## Exercise: band gap, effective hole mass and effective electron mass for a set of crystals of three elements

We begin with a table of 7 crystals of three elements, giving the band gap, effective hole mass and effective electron mass of each as calculated with r2SCAN+D3(BJ) in the program VASP 6.6.1.

| crystal | band gap (eV) | hole mass (mₑ) | electron mass (mₑ) |
|---|---|---|---|
| Sb4Te3S3 (P2_1/m) | 0.6 | 0.54 | 0.234 |
| GaIn7Se8 (Cm) | 0.8 | 0.23 | 0.120 |
| AlInTe2 (P-6m2) | 1.0 | 0.32 | 0.366 |
| W3MoS12 (P4) | 1.1 | 1.63 | 0.404 |
| ScSiSe3 (R-3) | 1.5 | 2.21 | 0.891 |
| Al2SeS (R3m) | 1.6 | 0.60 | 0.502 |
| Ga2SeS (P6_3mc) | 1.7 | 0.40 | 0.469 |

Crystals with a larger band gap tend, on the whole, to have a larger effective electron mass as well. This does not hold for every pair. Although the band gap of Ga2SeS (1.7 eV) is larger than that of ScSiSe3 (1.5 eV), the effective electron mass of Ga2SeS is smaller: 0.469 mₑ against 0.891 mₑ.

At one end of the range of band gaps stands Ga2SeS, with 1.7 eV. At the other end is Sb4Te3S3, with 0.6 eV. Of the crystals listed, 4 contain selenium. Their mean band gap is 1.4 eV, against 0.9 eV for the others.